The values in the table are not measured but calculated: mean nearest-neighbour distance, minimum direct gap and energy above the bulk for 7 single layers that contain chlorine, obtained with PBE+D3(BJ) in GPAW 26.7.0.

```
crystal     mean nearest-neighbour distance (Å)  minimum direct gap (eV)  energy above the bulk (J/m²)
Sb2I3Cl3                                  2.818                      2.5                         0.186
ZrPCl                                     2.579                      2.1                         0.359
Bi2PICl2                                  2.743                      1.3                         0.311
In2NCl                                    2.198                      1.0                         0.338
TiAsCl                                    2.509                      0.9                         0.425
Ti2AsPCl2                                 2.455                      0.7                         0.418
Bi4AsTe4Cl                                3.019                      0.5                         0.462
```

On the whole, the minimum direct gap decreases as the energy above the bulk increases. Check ZrPCl and Bi2PICl2 for yourself. ZrPCl has the higher energy above the bulk (0.359 J/m², against 0.311 J/m² for Bi2PICl2), yet its minimum direct gap (2.1 eV) is larger than that of Bi2PICl2 (1.3 eV). If we separate the 3 crystals that contain arsenic from the rest, the mean minimum direct gap is 0.7 eV for the first group and 1.7 eV for the second. The minimum direct gap ranges from 0.5 eV for Bi4AsTe4Cl up to 2.5 eV for Sb2I3Cl3.